For each of 18 point defects in crystals that contain nitrogen, the file records the maximum gap near the Fermi level and defect formation energy as calculated with r2SCAN using VASP.

| crystal | crystal structure | defect | max. gap near the Fermi level (eV) | defect formation energy (eV) |
|---|---|---|---|---|
| Y2InN3 | P-3m1 | Y-on-In antisite, cell of 24 atoms | 1.418 | -3.8 |
| MgSiN2 | Pna2_1 | Si-on-Mg antisite, cell of 32 atoms | 2.558 | 4.8 |
| Ga2B3N5 | Cm | N vacancy (site 2 of 5), cell of 29 atoms | 1.495 | 3.0 |
| Hf2N2O | I4/mmm | N interstitial, cell of 26 atoms | 1.222 | 2.8 |
| YAlGa4N6 | Cm | Al interstitial, cell of 37 atoms | 1.359 | 6.9 |
| Y3Sc4N7 | C2/m | F interstitial, cell of 43 atoms | 0.693 | -0.6 |
| Al2Ga4P5N | C2 | Al interstitial, cell of 37 atoms | 0.857 | 3.4 |
| AlIn2N3 | Cm | N vacancy (site 3 of 6), cell of 23 atoms | 1.369 | 3.4 |
| InN | wurtzite | In interstitial, cell of 37 atoms | 0.548 | 6.3 |
| Ga3AlN4 | P3m1 | N vacancy (site 3 of 4), cell of 31 atoms | 2.088 | 4.1 |
| Sc2AlN3 | Cmcm | Sc-on-Al antisite, cell of 24 atoms | 0.655 | -1.9 |
| AlBN2 | R3m | B-on-Al antisite, cell of 64 atoms | 3.654 | 0.3 |
| Ga4P3N | P-4m2 | P vacancy (site 1 of 2), cell of 31 atoms | 0.495 | 3.4 |
| Sc4In3N7 | C2/m | Sc-on-In antisite (site 2 of 2), cell of 28 atoms | 1.591 | -4.6 |
| ScInN2 | Pmm2 | Sc-on-In antisite (site 1 of 3), cell of 24 atoms | 1.696 | -4.7 |
| B6PN5 | R3 | B-on-P antisite, cell of 48 atoms | 2.925 | 2.0 |
| BN | zinc blende | N interstitial, cell of 55 atoms | 1.976 | 12.5 |
| ScAlN2 | Pna2_1 | Al vacancy, cell of 31 atoms | 1.953 | 9.5 |

At 3.654 eV, the maximum gap near the Fermi level of the B-on-Al antisite in AlBN2 is the largest in the table, whereas that of the P vacancy in Ga4P3N, at 0.495 eV, is the smallest. There is no discernible trend connecting maximum gap near the Fermi level with defect formation energy in this set. The 4 crystals that contain boron have a mean maximum gap near the Fermi level of 2.513 eV. For the remaining entries the mean is 1.322 eV. The defects are treated as neutral. Atoms added or removed are taken from or returned to the pure elements.